## Volume per atom and density of crystals of two elements

For 9 crystals of two elements we calculated the volume per atom and density with LDA in VASP 6.6.1, and the table collects those values. The mean atomic mass column is just worked out from the formula of each crystal.

```
crystal  structure  mean atomic mass (u)  volume per atom (Å³)  density (g/cm³)
HfTe2        Fd-3m                144.56                  28.7              8.4
InAg2          R3m                110.19                  18.0             10.2
Ni8W        I4/mmm                 72.60                  10.6             11.4
Ti2Pd       I4/mmm                 67.38                  15.1              7.4
FeNi     CsCl type                 57.27                  10.6              9.0
CuS2          Pnnm                 42.56                  15.4              4.6
NbO2      P6_3/mmc                 41.63                  12.1              5.7
Cr2F5         C2/c                 28.43                  11.7              4.0
Si3C          C2/m                 24.07                  14.6              2.7
```

Now compare mean atomic mass with density: crystals with a higher mean atomic mass mostly have a higher density too. Not every crystal fits, though. HfTe2 has a mean atomic mass of 144.56 u against 72.60 u for Ni8W, but its density, at 8.4 g/cm³, is lower than the 11.4 g/cm³ of Ni8W. The density of HfTe2 is lower than that of Ni8W, even with heavier atoms. That comes down entirely to space: the volume per atom is 28.7 Å³ for HfTe2 and 10.6 Å³ for Ni8W. The density spans from 2.7 g/cm³ for Si3C up to 11.4 g/cm³ for Ni8W.